## Table of maximum atomic spin moment and gap between filled and empty levels: point defects in crystals that contain yttrium

Using VASP and PBE, the maximum atomic spin moment and gap between filled and empty levels were calculated for 7 point defects in crystals that contain yttrium. The results are tabulated below.

| crystal | crystal structure | defect | max. spin moment of an atom (μB) | gap between filled and empty levels (eV) |
|---|---|---|---|---|
| YScGa4N6 | Cm | 5.56% C | 0.29 | 0.499 |
| Y2O3 | C2/m | N-doped, cell of 30 atoms | 0.48 | 0.295 |
| YN | zinc blende | Y vacancy, cell of 31 atoms | 0.35 | 0.254 |
| YTaO4 | C2/m | 16.7% Hf | 0.38 | 0.097 |
| KYS2 | R-3m | 7.14% As | 0.29 | 0.000 |
| Y3InN4 | R-3m | In vacancy, +1.2% biaxial strain in the (0001) plane, cell of 31 atoms | 0.10 | 0.000 |
| LaYNb2O8 | C2 | Nb vacancy (site 2 of 2), cell of 23 atoms | 0.86 | 0.000 |

Within this table, knowing the gap between filled and empty levels of a crystal gives little indication of its maximum atomic spin moment. Averaged over the 3 crystals that contain oxygen, the maximum atomic spin moment is 0.57 μB. The remaining crystals average 0.26 μB.